The table lists the maximum lasting d-shell moment and maximum instantaneous d-shell moment of 7 crystals of space group P-6m2, calculated with PBEsol+DMFT in w2dynamics 1.1.5 on the bands of Quantum ESPRESSO 7.5. Structures relaxed previously with r2SCAN were used for these calculations. DMFT describes the paramagnet at 600 K. The mean atomic mass follows directly from the formula of each crystal and is not a calculated result.

```
crystal,max. lasting moment of a d shell (μB),max. instantaneous moment of a d shell (μB),mean atomic mass (u)
Sc7Ti,0.5,1.780,45.3
V2W3N5,0.2,1.729,72.3
VMoN2,0.1,1.702,43.7
Al3Ru3W2,0.1,1.517,94.0
TaMoN2,0.1,1.682,76.2
V3MoN4,0.1,1.672,38.1
NbMoN2,0.1,1.677,54.2
```

The maximum instantaneous d-shell moment and the maximum lasting d-shell moment tend to rise together, with a larger maximum instantaneous d-shell moment usually accompanied by a larger maximum lasting d-shell moment. Of the crystals listed, Sc7Ti has the largest maximum instantaneous d-shell moment, at 1.780 μB, and Al3Ru3W2 the smallest, at 1.517 μB.